**Table of crystals that contain tellurium with their computed densities of states near the Fermi level**

What you see in the table are the densities of states near the Fermi level of 17 crystals that contain tellurium, calculated with r2SCAN using VASP. Before any of this, the structures had already been relaxed with PBEsol. The column with the mean atomic mass needs no calculation at all. You can read it off the formula.

| crystal | structure | mean atomic mass (u) | DOS within 0.2 eV of the Fermi level (states/eV per atom) |
|---|---|---|---|
| PdPtTe2 | P-3m1 | 139 | 0.489 |
| Nb5Te4 | I4/m | 108 | 0.539 |
| VTeO | Pmn2_1 | 65 | 0.322 |
| ZrVTe8 | P422 | 116 | 0.225 |
| Nb2Te3 | C2/m | 114 | 0.570 |
| Mn4Te3Se | P-6m2 | 85 | 0.474 |
| Hg2TeS | R3m | 140 | 0.061 |
| AuPb2SbTe5 | P3m1 | 152 | 0.611 |
| Pt2Te3Se | Cm | 142 | 0.337 |
| NiPtTe2 | R3m | 127 | 0.474 |
| SbTe2I | Pmma | 126 | 0.284 |
| CsLaTi2Te6 | P-6m2 | 113 | 0.472 |
| Ga4Te | P-42_1c | 81 | 0.417 |
| PtTe | rock salt | 161 | 0.473 |
| NbCrTe4 | Cmmm | 109 | 0.432 |
| Ga2TeS | R-3m | 75 | 0.399 |
| GaTlTe2 | P4/mmm | 132 | 0.562 |

The density of states near the Fermi level and the mean atomic mass seem unrelated for these crystals, at least in any way the table makes clear.